**Films that contain gold: mean nearest-neighbour distance and surface energy**

The table lists the mean nearest-neighbour distance and surface energy of 8 films that contain gold, calculated with PET-OMat-S in UPET.

| crystal | crystal structure | film | mean nearest-neighbour distance (Å) | surface energy (J/m²) |
|---|---|---|---|---|
| Ag3Au(11-20) | R-3m | 8.8 Å | 2.8550 | 0.8 |
| Cu5Au2(100) | C2/m | 4.4 Å | 2.5544 | 1.3 |
| InAgAu3(11-20) | P3m1 | 9.2 Å | 2.7890 | 0.6 |
| ScAuGe(110) | half-Heusler | 4.4 Å | 2.6430 | 1.2 |
| AuSnSb(001) | P2_13 | 10.0 Å | 2.7506 | 0.4 |
| CuAuPtRu(110) | Pmm2 | 9.0 Å | 2.5852 | 1.4 |
| InNiAuSn(11-20) | P3m1 | 6.2 Å | 2.6031 | 0.8 |
| Al3CoAu(11-20) | P3m1 | 6.1 Å | 2.4556 | 1.3 |

CuAuPtRu(110) has the highest surface energy, 1.4 J/m², and AuSnSb(001) the lowest, 0.4 J/m². The surface energy mostly falls as the mean nearest-neighbour distance rises: a larger mean nearest-neighbour distance tends to mean a lower surface energy. Exceptions exist. For Ag3Au(11-20), the mean nearest-neighbour distance is 2.8550 Å and the surface energy 0.8 J/m², for AuSnSb(001) they are 2.7506 Å and 0.4 J/m², so the mean nearest-neighbour distance of Ag3Au(11-20) is larger while its surface energy is higher.